This memo collects calculated extinction coefficient at 589 nm and reflectance at 589 nm for 6 crystals that contain arsenic. The calculations were run with r2SCAN (shifted to the evGW0@r2SCAN gap) in VASP 6.6.1.

| crystal | structure | extinction coefficient at 589 nm | reflectance at 589 nm (%) |
|---|---|---|---|
| MgAs4 | P2_1/c | 0.46 | 35.67 |
| Sc2In2As3F3 | C2 | 0.71 | 35.23 |
| MgAs3P | Pc | 0.36 | 34.32 |
| MgAs2P2 | P2_1/c | 0.24 | 32.28 |
| AlGa4In3As8 | Pm | 0.20 | 31.58 |
| Mg2AsP7 | P1 | 0.11 | 29.40 |

In most cases, a higher extinction coefficient at 589 nm goes together with a higher reflectance at 589 nm. One exception: Sc2In2As3F3 has a higher extinction coefficient at 589 nm than MgAs4 (0.71 against 0.46), while the reflectance at 589 nm of Sc2In2As3F3 is lower (35.23 % against 35.67 %).